Formation energy and density for a set of crystals that contain cobalt

For 8 crystals that contain cobalt, the table shows the formation energy and density. These were obtained from PBEsol calculations in GPAW 26.7.0.

| crystal | formation energy (eV/atom) | density (g/cm³) |
|---|---|---|
| CoNiSiGe (Pmn2_1) | −0.470 | 7.374 |
| Co3PdRuSi10 (Imm2) | −0.464 | 5.404 |
| HfGa2Co2 (I4/mmm) | −0.271 | 10.057 |
| CdCoSe2 (R3m) | −0.156 | 5.999 |
| AlCo2Cu2 (Imm2) | −0.086 | 7.900 |
| FeCo2Ni (P-6m2) | 0.043 | 9.059 |
| Fe2CoPd (P-6m2) | 0.120 | 9.409 |
| CoPt (CsCl type) | 0.127 | 16.040 |

Of all crystals in the table, CoPt has the highest formation energy, at 0.127 eV/atom. The lowest formation energy belongs to CoNiSiGe, at −0.470 eV/atom. In most cases, a higher formation energy goes with a higher density. AlCo2Cu2 does not fit the pattern when set beside HfGa2Co2. Its formation energy is higher (−0.086 eV/atom against −0.271 eV/atom). Its density is lower (7.900 g/cm³ against 10.057 g/cm³).